The following table contains calculated values of the transverse speed of sound and longitudinal speed of sound for 18 crystals of space group Cm that contain antimony. The calculations were carried out in MACE 0.3.16 with MACE-MPA-0.

```
crystal        transverse speed of sound (km/s)  longitudinal speed of sound (km/s)
BiSb3Te4Se2                               1.274                               2.251
Al2Ga3InSb6                               1.523                               2.926
In6Sb5As                                  1.788                               3.457
GaIn3Sb4                                  1.907                               3.548
GaIn4Sb4P                                 1.911                               3.641
GaInSb2                                   1.983                               3.676
Al2GaInSb4                                2.187                               4.040
Ga2In4Sb2AsP3                             2.207                               4.171
Ga6Sb5As                                  2.209                               3.973
AlGaInSb2As                               2.225                               4.090
AlGa2InSbAs3                              2.326                               4.314
Al5SbAs5P                                 2.370                               5.072
BaSrSb2O6                                 2.432                               5.103
Ga4Sb2AsP                                 2.447                               4.353
Al6Sb5As                                  2.513                               4.676
Al2Ga4SbAs2P3                             2.938                               5.417
B6Sb5As                                   3.065                               5.731
Al6SbN5                                   3.731                               6.744
```

- For most entries, a higher transverse speed of sound is accompanied by a higher longitudinal speed of sound.
- This does not hold for Ga4Sb2AsP and Al5SbAs5P. The transverse speed of sound of Ga4Sb2AsP is higher (2.447 km/s against 2.370 km/s), but its longitudinal speed of sound is lower (4.353 km/s against 5.072 km/s).
- The lowest longitudinal speed of sound is obtained for BiSb3Te4Se2, with 2.251 km/s, and the highest for Al6SbN5, with 6.744 km/s.